The Debye temperature and Young's modulus given here for 16 crystals of two elements were obtained by calculation, with PBE+D3(BJ) as the method and the unnamed code as the code.

```
crystal,structure,elastic Debye temperature (K),Young's modulus (GPa)
HgSe,wurtzite,134.08,33.09
HgSe,zinc blende,136.88,34.45
CdSe,wurtzite,170.33,36.80
PtPb2,P-3m1,116.37,37.71
CdSe,NiAs type,168.30,39.13
ZrTe2,Pa-3,190.55,54.79
PtSn2,P-3m1,169.22,58.65
PdBi2,I4/mmm,158.58,61.11
Ge3As4,P-43m,281.71,78.79
CdSe,rock salt,247.55,81.14
PtSe2,Pa-3,237.05,99.10
PtTe2,CdI2 type,229.19,104.34
Si3As4,P-43m,375.40,104.99
ZnO,zinc blende,383.27,105.36
FeSe2,Pa-3,500.27,260.88
AgRu3,Cu3Au type,432.88,308.82
```

In general, a higher Young's modulus goes along with a higher Debye temperature in these crystals, with some exceptions. The comparison between PdBi2 and CdSe (wurtzite) departs from this pattern, since PdBi2 has the higher Young's modulus, 61.11 GPa against 36.80 GPa, while its Debye temperature is lower, 158.58 K against 170.33 K. Another case that does not follow the tendency involves PtTe2 and Ge3As4. The Young's modulus of PtTe2 is higher (104.34 GPa against 78.79 GPa), but its Debye temperature of 229.19 K is lower than that of Ge3As4, which is 281.71 K. Of the crystals in the table, FeSe2 has the highest Debye temperature, at 500.27 K, and PtPb2 the lowest Debye temperature, at 116.37 K. The crystals PtTe2 and ZnO have nearly the same Young's modulus (104.34 GPa and 105.36 GPa) but clearly different values of Debye temperature, 229.19 K and 383.27 K respectively.